Below you'll find electronic permittivity, static permittivity and minimum optical phonon frequency for 14 crystals that contain aluminium. These are calculated values (PBE, run in Quantum ESPRESSO).

| crystal | structure | electronic relative permittivity | static relative permittivity | min. optical phonon at Γ (cm⁻¹) |
|---|---|---|---|---|
| AlB2N3 | Cm | 4.81 | 8.6 | 158.1 |
| AlGaF6 | R-3 | 2.11 | 5.8 | 97.2 |
| AlInP2 | P-4m2 | 9.51 | 12.2 | 102.3 |
| GaAlN2 | Pmc2_1 | 5.17 | 9.7 | 140.4 |
| GaAlP2 | P-4m2 | 9.35 | 11.6 | 122.6 |
| AlNO4 | I-4 | 2.70 | 5.2 | 176.0 |
| GaAl3N4 | P3m1 | 4.85 | 9.2 | 130.8 |
| AlAsO4 | I-4 | 2.45 | 4.4 | 133.9 |
| Sr2AlSbO6 | Fm-3m | 4.03 | 22.3 | -101.6 |
| Be2AlN2Cl | P-6m2 | 5.11 | 21.0 | -132.7 |
| AlP | wurtzite | 8.18 | 10.4 | 105.3 |
| Al3GaS6 | R3 | 8.05 | 18.7 | 108.0 |
| GaAlN2 | P-4m2 | 5.24 | 9.6 | 250.7 |
| AlInP2 | P3m1 | 9.31 | 11.9 | 76.3 |

Broadly, the crystals with a higher static permittivity are the ones with a lower minimum optical phonon frequency, though there are exceptions. GaAlN2 (Pmc2_1) doesn't fit that tendency. Its static permittivity is higher than that of AlGaF6 (9.7 against 5.8), yet its minimum optical phonon frequency is higher (140.4 cm⁻¹ against 97.2 cm⁻¹). The same thing happens with GaAlN2 (P-4m2) and AlAsO4. The static permittivity of GaAlN2 (P-4m2) is higher than that of AlAsO4 (9.6 vs. 4.4), yet its minimum optical phonon frequency is higher (250.7 cm⁻¹ vs. 133.9 cm⁻¹). GaAlN2 (P-4m2) has the highest minimum optical phonon frequency in the table (250.7 cm⁻¹), and Be2AlN2Cl has the lowest minimum optical phonon frequency (-132.7 cm⁻¹). Negative entries in the phonon table are the usual way of listing imaginary frequencies, so any of them means this form of the structure is not stable.